### Crystals of three elements: density and formation energy

The table lists the density and formation energy of 9 crystals of three elements, calculated with LAK in VASP 6.6.1.

| crystal | structure | density (g/cm³) | formation energy (eV/atom) |
|---|---|---|---|
| HfTi4N5 | I4/m | 7.13 | -1.8093 |
| YGaN2 | R-3m | 6.32 | -0.9055 |
| LuRu2Si2 | I4/mmm | 8.76 | -0.9039 |
| TiGa3N4 | Pm-3m | 6.58 | -0.4553 |
| CaNi2Ge2 | I4/mmm | 5.92 | -0.4436 |
| Al3SbAs2 | C222 | 3.78 | -0.4359 |
| HfTaSi2 | Pmmm | 10.26 | -0.2297 |
| TaMoC2 | P-3m1 | 10.99 | -0.0570 |
| AlSn3N | Pm-3m | 6.04 | 0.8027 |

The extremes of density are TaMoC2 with 10.99 g/cm³ and Al3SbAs2 with 3.78 g/cm³. The density does not follow the formation energy in any evident way in these data.